## Data set of crystals of space group R-3m that contain nitrogen with band gap and mean nearest-neighbour distance

With PBEsol in GPAW 26.7.0, the band gap and mean nearest-neighbour distance were calculated for 14 crystals of space group R-3m that contain nitrogen. The table collects the results. The column for mean atomic mass comes straight from the formula of each crystal, not from the calculations.

```
crystal     band gap (eV)  mean atomic mass (u)  mean nearest-neighbour distance (Å)
W2N                  0.00                 127.2                                2.152
VPbN2                0.00                  71.5                                2.208
ZrHfN2               0.00                  74.4                                2.253
AlMoN2               0.00                  37.7                                2.044
GaInN2               0.51                  53.1                                2.193
ZrCdN2               1.68                  57.9                                2.274
Sr2BrN               1.86                  67.3                                2.765
InAlN2               1.95                  42.5                                2.141
Zr2Si3GeN8           2.22                  32.2                                1.951
Ca2NCl               2.25                  32.4                                2.548
Ca2BrN               2.33                  43.5                                2.595
SrCN2                3.18                  31.9                                1.580
CaCN2                3.53                  20.0                                1.537
MgCN2                3.67                  16.1                                1.471
```

As a tendency, mean nearest-neighbour distance and mean atomic mass rise together. Entries with a larger mean nearest-neighbour distance generally show a higher mean atomic mass. Against this tendency, Ca2BrN has a larger mean nearest-neighbour distance than W2N (2.595 Å against 2.152 Å) but a lower mean atomic mass (43.5 u against 127.2 u). The mean nearest-neighbour distance increases steadily down the group: MgCN2 1.471 Å, CaCN2 1.537 Å, SrCN2 1.580 Å.

Band gaps calculated with PBEsol are usually smaller than measured ones.